Reading a table of effective hole mass, effective electron mass and band gap for crystals that contain lithium

We calculated the effective hole mass, effective electron mass and band gap of 12 crystals that contain lithium with LDA, running the calculations in Quantum ESPRESSO 7.5. The table gathers the results. The geometry of each crystal comes from an earlier relaxation with PBEsol, a separate method. Unlike the other values, the mean atomic mass is simply worked out from the formula of each crystal.

```
crystal            mean atomic mass (u)  hole mass (mₑ)  electron mass (mₑ)  band gap (eV)
LiInC (P6_3/mmc)                  44.59             0.1                 0.1            0.4
LiBC (P6_3/mmc)                    9.92             0.6                 0.2            0.8
Li9P2N (R-3m)                     11.53             0.9                 0.4            0.9
LiGaC (P6_3/mmc)                  29.56             0.4                 0.3            1.1
Li3N (P6/mmm)                      8.71             1.3                 0.4            1.1
Li2AlGaTe4 (I-4)                  77.62             0.4                 0.5            1.6
LiO (P6_3/mmc)                    11.47             2.6                 0.9            2.1
Li2TaNbO6 (R-3)                   38.37             1.7                 0.6            2.8
LiSiBS4 (I-4)                     24.87             0.6                 0.5            2.8
Li2TaSbO6 (R3)                    41.26             2.1                 0.7            3.1
NaLiSi4N6 (Cm)                    18.86             2.3                 0.5            4.5
Li3Al2GaO6 (C2/m)                 20.04             1.3                 0.5            5.2
```

The largest effective electron mass belongs to LiO (0.9 mₑ), the smallest to LiInC (0.1 mₑ). A crystal with a larger effective electron mass will, more often than not, also have a larger effective hole mass. Li2AlGaTe4 and Li9P2N run against this tendency. Li2AlGaTe4 has the larger effective electron mass of the two (0.5 mₑ and 0.4 mₑ), while its effective hole mass is smaller (0.4 mₑ and 0.9 mₑ). If we take only the crystals that contain carbon, there are 3 of them, and their mean effective electron mass is 0.2 mₑ. The remaining ones come to 0.6 mₑ.